Net spin moments per atom for a set of crystals that contain cobalt

The table lists net spin moments per atom for 6 crystals that contain cobalt, calculated with BLYP in Quantum ESPRESSO. Before the property calculations, each structure was relaxed with PBE. Mean atomic masses come from the chemical formulas, not from the calculations.

```
crystal      structure  net moment per atom (μB)  mean atomic mass (u)
Ti3Co3Si2Ge        P-6                     0.000                 49.91
Ti4CoNiCu2        P4mm                     0.123                 54.52
Ta3CoW2Mo3          R3                     0.170                139.70
CrCo3             R-3m                     0.957                 57.20
MgCo2O3           P3m1                     1.000                 31.69
Fe3Co2            R-3m                     2.252                 57.08
```

The table shows no clear relation between net spin moment per atom and mean atomic mass. The net spin moment per atom ranges from 0.000 μB for Ti3Co3Si2Ge to 2.252 μB for Fe3Co2.